Minimum optical phonon frequency and shear modulus for crystals that contain indium

The following table gives minimum optical phonon frequency and shear modulus for 18 crystals that contain indium. These are calculated values, obtained with UPET 0.3.1 at the PET-OMat-S level. Unlike the other columns, the mean atomic mass is fixed by the formula and not calculated.

```
crystal             mean atomic mass (u)  min. optical phonon at Γ (cm⁻¹)  shear modulus (GPa)
LiInTe2 (P-4m2)                       94                             41.4                  9.2
In5Sb3N2 (R3m)                        97                             20.9                 10.6
InAgSn (P3m1)                        114                             37.6                 14.4
LuMgAl3In3 (P-4m2)                    78                             63.1                 19.8
AlInSe3 (P6_3/mmc)                    76                            −91.8                 20.5
AlGa2In3Sb6 (C2)                     103                             42.7                 21.6
Ga3InSb4 (Amm2)                      101                             30.7                 24.1
BaSrIn4As4 (P-3m1)                    98                             33.2                 27.2
In2Ni3Ag3 (Pm)                        91                             63.2                 28.0
In2AsP (P-4m2)                        84                             59.6                 28.6
In2CoAu (Cmmm)                       121                            −37.7                 30.8
Al3In2AsP4 (Imm2)                     51                             60.4                 38.6
YSc2AlIn2N6 (Cm)                      43                             76.4                 43.8
GaIn2N3 (Pm)                          57                             79.4                 67.7
ScNbInC (P-6m2)                       66                             56.3                 69.3
AlGa2In2N5 (R3m)                      47                             62.0                 80.8
TiInN2 (P4/mmm)                       48                             42.3                 91.0
InSiCN (P3m1)                         42                            166.8                106.3
```

For shear modulus, the extremes are InSiCN at 106.3 GPa and LiInTe2 at 9.2 GPa, the former being the highest and the latter the lowest in the table. There is a general tendency for the mean atomic mass to be lower where the shear modulus is higher. In2CoAu and LuMgAl3In3 are an exception: the shear modulus of In2CoAu is higher (30.8 GPa against 19.8 GPa), but its mean atomic mass of 121 u is higher than that of LuMgAl3In3 (78 u). AlGa2In3Sb6 and LiInTe2 should be flagged as well. In spite of the higher shear modulus of AlGa2In3Sb6 (21.6 GPa, compared with 9.2 GPa for LiInTe2), the mean atomic mass of AlGa2In3Sb6 is higher, at 103 u against 94 u. Averaged over the 6 crystals that contain nitrogen, the shear modulus is 66.7 GPa. For the others the mean is 27.7 GPa.

In the table of phonon frequencies, a negative value denotes an imaginary frequency. Where one appears, the structure is not stable in this form.